Table of Young's modulus and volume per atom for crystals that contain platinum

The table covers 9 crystals that contain platinum. Each row gives the Young's modulus and volume per atom as calculated with MACE-MPA-0 in MACE.

```
crystal,Young's modulus (GPa),volume per atom (Å³)
Cd2Pt (antifluorite),40.20,22.297
Zr2NiPt (P2_1/m),112.97,18.211
Ni3Au2Pd2Pt (Fmm2),129.96,14.648
NiPtRu2Ge4 (Pm),136.82,15.286
PdPtSiGe (Cm),139.31,15.789
SrMgPt6O8 (Pm-3),152.96,12.455
Ni3PdPt4Si8 (Pm),184.78,14.068
FeNi2Pt (P3m1),193.22,12.794
Al7NiPt2Ru4 (P4mm),242.42,13.611
```

SrMgPt6O8 sits at the low end with a volume per atom of 12.455 Å³, and Cd2Pt at the high end with 22.297 Å³. The volume per atom and the Young's modulus tend to move in opposite directions in this table. PdPtSiGe has a larger volume per atom than Ni3Au2Pd2Pt (15.789 Å³ vs. 14.648 Å³), yet the Young's modulus of PdPtSiGe is higher: 139.31 GPa vs. 129.96 GPa. Al7NiPt2Ru4 and SrMgPt6O8 are another exception: Al7NiPt2Ru4 has the larger volume per atom (13.611 Å³ against 12.455 Å³), yet its Young's modulus is higher, at 242.42 GPa compared with 152.96 GPa for SrMgPt6O8.